### Transverse speed of sound, effective electron mass, elastic constant C44 and longitudinal speed of sound of crystals that contain strontium

For 8 crystals that contain strontium, the table gives transverse speed of sound, effective electron mass, elastic constant C44 and longitudinal speed of sound. The values come from PBE calculations that I run in VASP 6.6.1. Whether all of these crystals can be made is not something these calculations show, and some exist only on paper.

```
crystal      structure  transverse speed of sound (km/s)  electron mass (mₑ)  C44 (GPa)  longitudinal speed of sound (km/s)
Sr2HfPbO6        Fm-3m                               3.1                0.31         58                               5.601
SrLi3AlTe4       P-43m                               1.6                0.32          8                               3.388
Sr2TiPbO6         P4mm                               2.6                0.33         42                               4.754
Sr2HfGeO6        Fm-3m                               3.8                0.37        102                               6.630
SrLi2MgP2O8        P-3                               3.9                0.49         55                               6.848
BaSr3F8          Pm-3m                               2.6                0.52         27                               4.838
SrTi2PbO6        Fm-3m                               3.9                0.63        103                               6.810
SrTiAl2O6       P4/mmm                               5.0                0.94        113                               8.527
```

- Of all the crystals here, SrTiAl2O6 comes out with the largest effective electron mass (0.94 mₑ), while Sr2HfPbO6 has the smallest (0.31 mₑ).
- On the whole, the effective electron mass rises with the longitudinal speed of sound: where the longitudinal speed of sound is higher, the effective electron mass tends to be larger too.
- Compare Sr2HfPbO6 with Sr2TiPbO6. The longitudinal speed of sound is 5.601 km/s for Sr2HfPbO6 and 4.754 km/s for Sr2TiPbO6. The effective electron mass is 0.31 mₑ and 0.33 mₑ. So Sr2HfPbO6 has the higher longitudinal speed of sound and yet the smaller effective electron mass.
- Sr2HfGeO6 and BaSr3F8 break the trend too: Sr2HfGeO6 has the higher longitudinal speed of sound (6.630 km/s against 4.838 km/s), yet its effective electron mass of 0.37 mₑ is smaller than the 0.52 mₑ of BaSr3F8.
- Of the crystals in the table, 3 contain titanium. Their mean effective electron mass is 0.63 mₑ, against 0.40 mₑ for the others.